Table of minimum direct gaps for crystals that contain selenium

This entry gives the calculated minimum direct gaps for 13 crystals that contain selenium, obtained with HSE06@PBE in GPAW 26.7.0. The calculations use crystal structures relaxed beforehand with another method, PBEsol. Unlike the other columns, the mean atomic mass follows directly from the formula, not from the calculations.

<table>
<tr><th>crystal</th><th>structure</th><th>minimum direct gap (eV)</th><th>mean atomic mass (u)</th></tr>
<tr><td>Bi2Se3</td><td>Pnma</td><td>1.457</td><td>131.0</td></tr>
<tr><td>Cs2PbSe3</td><td>C2/m</td><td>1.701</td><td>118.3</td></tr>
<tr><td>WPbSe4</td><td>I4_1/a</td><td>1.107</td><td>117.8</td></tr>
<tr><td>Cd10TeSe8S</td><td>Cm</td><td>1.135</td><td>95.8</td></tr>
<tr><td>Be2Cd4Te3Se3</td><td>P3m1</td><td>1.090</td><td>90.6</td></tr>
<tr><td>Zn2TeSe</td><td>Pmn2_1</td><td>1.737</td><td>84.3</td></tr>
<tr><td>SrSe2</td><td>I4/mcm</td><td>2.406</td><td>81.9</td></tr>
<tr><td>ZrHfSe2O2</td><td>Pmm2</td><td>1.840</td><td>76.6</td></tr>
<tr><td>MgCdSe2</td><td>R3m</td><td>2.192</td><td>73.7</td></tr>
<tr><td>Zn6Cd2SeS7</td><td>P3m1</td><td>2.372</td><td>57.5</td></tr>
<tr><td>Zn8SeS7</td><td>P3m1</td><td>2.754</td><td>51.7</td></tr>
<tr><td>Al4TeSeS2</td><td>Pm</td><td>2.338</td><td>47.3</td></tr>
<tr><td>Mg6TeSeS4</td><td>R3</td><td>3.560</td><td>40.1</td></tr>
</table>

The minimum direct gap and the mean atomic mass mostly run in opposite directions: a larger minimum direct gap usually comes with a lower mean atomic mass. Compared with Be2Cd4Te3Se3, Bi2Se3 has a larger minimum direct gap (1.457 eV against 1.090 eV) and still a mean atomic mass that is higher (131.0 u against 90.6 u). At 3.560 eV, the minimum direct gap of Mg6TeSeS4 is the largest in the table. The smallest minimum direct gap belongs to Be2Cd4Te3Se3, with 1.090 eV.

Calculations of this kind do not show whether all of these crystals can be made. Some of them exist only on paper.